# Sheets that contain selenium: work function and density of states near the Fermi level from calculation

All values of work function and density of states near the Fermi level in this table come from r2SCAN calculations performed with GPAW on 10 sheets that contain selenium. Prior to computing the properties, each structure was relaxed with PBE+D3(BJ).

```
crystal                              form  work function (eV)  DOS within 0.2 eV of the Fermi level (states/eV per atom)
HfSnSe4                          2 layers               6.046                                                        0.2
TiSnSe4                      single layer               5.823                                                        0.2
NbSe2             turned 180°, Se over Nb               5.692                                                        0.9
TaMoSe4                          2 layers               5.609                                                        0.5
TiSeS                 parallel, Se over S               5.607                                                        0.2
TaWSe4                           2 layers               5.485                                                        0.5
NbWSe4                       single layer               5.474                                                        0.5
TiSe2    turned 180°, Se over a deeper Se               5.424                                                        0.2
TaSnSe4                          3 layers               5.392                                                        0.4
HfTeSe                           4 layers               4.855                                                        0.1
```

Within this set, the density of states near the Fermi level does not follow the work function in any obvious way. A mean work function of 5.754 eV is found for the 3 entries that contain tin, while the remaining entries give 5.449 eV.